Calculated volume per atom and density for crystals that contain dysprosium

The table below lists the volume per atom and density of 13 crystals that contain dysprosium, which I calculated with PBE in VASP.

| crystal | structure | volume per atom (Å³) | density (g/cm³) |
|---|---|---|---|
| Dy3GaS2 | Cmmm | 43.34 | 4.0 |
| CaDyAs3 | P4mm | 32.19 | 4.4 |
| DyMgSb3 | cubic perovskite | 38.09 | 4.8 |
| CaDyAs3 | cubic perovskite | 28.05 | 5.1 |
| DyBe | P4_2/ncm | 23.65 | 6.0 |
| DyBe | P4_2mc | 23.25 | 6.1 |
| Dy2Be3O | P-62m | 15.52 | 6.6 |
| DyGaH4 | F-43m | 9.48 | 6.9 |
| DyBe | Cmcm | 19.59 | 7.3 |
| Dy2H | R-3m | 22.85 | 7.9 |
| Dy2Ti | P6/mmm | 25.70 | 8.0 |
| DyBe | P4mm | 17.49 | 8.1 |
| DyRhN2 | P4/mmm | 11.57 | 10.5 |

Crystals with a higher density mostly had a smaller volume per atom. This did not hold for Dy2Ti compared with Dy2Be3O. With a higher density of 8.0 g/cm³ against 6.6 g/cm³, Dy2Ti still had a larger volume per atom, 25.70 Å³ against 15.52 Å³.

Dy2Be3O had the smaller volume per atom, yet Dy2Ti was denser. The reason was the heavier atoms of Dy2Ti, with a mean mass of 124.29 u compared with 61.34 u, since density is the mean atomic mass divided by the volume per atom. The density ranged from 4.0 g/cm³ for Dy3GaS2 up to 10.5 g/cm³ for DyRhN2.